**Computed work function, surface energy and mean nearest-neighbour distance, films with (110) faces**

Below are work function, surface energy and mean nearest-neighbour distance for 10 films with (110) faces. All values come from PBEsol calculations run in VASP.

```
crystal        crystal structure   film  work function (eV)  surface energy (J/m²)  mean nearest-neighbour distance (Å)
GdC2(110)                 I4/mmm  5.2 Å               2.643                   0.77                                 1.69
TiN(110)               rock salt  4.5 Å               3.296                   3.14                                 2.04
ZnO(110)               rock salt  7.6 Å               5.008                   1.65                                 2.06
ZrTi2CN2(110)             I4/mmm  8.8 Å               3.032                   1.24                                 2.07
MnFe2Co(110)                P4mm  5.9 Å               4.876                   2.94                                 2.37
VNi2(110)                   Immm  6.1 Å               4.953                   2.55                                 2.41
NbCoSn(110)         half-Heusler  6.2 Å               4.386                   2.38                                 2.49
TaWMo2(110)              Heusler  6.7 Å               4.773                   3.33                                 2.68
Na2HgSn(110)               F-43m  7.6 Å               2.545                   0.39                                 3.03
CaLaCd2(110)             Heusler  8.1 Å               3.267                   0.83                                 3.24
```

The work function ranges from 2.545 eV for Na2HgSn(110) to 5.008 eV for ZnO(110). Crystals with higher surface energies mostly have larger work functions as well. The trend does not always hold. TiN(110) has a higher surface energy than ZnO(110) (3.14 J/m² against 1.65 J/m²), yet its work function is smaller: 3.296 eV compared with 5.008 eV.